The following data cover 10 films that contain silicon. Their electron affinity and ionisation energy were calculated with PBE+D3, using GPAW 26.7.0. The structures used had previously been relaxed with PBEsol.

```
crystal	crystal structure	film	electron affinity (eV)	ionisation energy (eV)
SiC(10-10)	NiAs type	4.9 Å	5.69	5.78
ZnSiN2(11-20)	P3m1	9.1 Å	3.99	5.11
MgSiAs2(110)	I-42d	12.6 Å	4.26	5.23
Si5C(100)	I-4m2	5.3 Å, H-capped	3.71	4.07
BeSiP2(11-20)	R3m	9.0 Å	5.09	5.17
SnSiO4(100)	Pmn2_1	8.9 Å	5.79	6.38
Si3N4(0001)	P6_3/m	7.3 Å	3.73	5.57
SiO2(0001)	P3_221	7.3 Å	4.79	8.48
SrAl2Si2(11-20)	P-3m1	10.4 Å	3.46	3.58
SnGeSiC(11-20)	P3m1	7.4 Å	4.19	4.50
```

The electron affinity ranges from 3.46 eV for SrAl2Si2(11-20) to 5.79 eV for SnSiO4(100). On the whole, a larger electron affinity goes with a higher ionisation energy. The tendency does not hold for SiC(10-10) and SiO2(0001). Here the crystal with the larger electron affinity, SiC(10-10) (5.69 eV against 4.79 eV), has the lower ionisation energy (5.78 eV against 8.48 eV). The comparison of BeSiP2(11-20) with Si3N4(0001) gives a further exception. The electron affinity is 5.09 eV for BeSiP2(11-20) and 3.73 eV for Si3N4(0001), so BeSiP2(11-20) has the larger electron affinity, yet its ionisation energy of 5.17 eV is lower than the value of 5.57 eV for Si3N4(0001).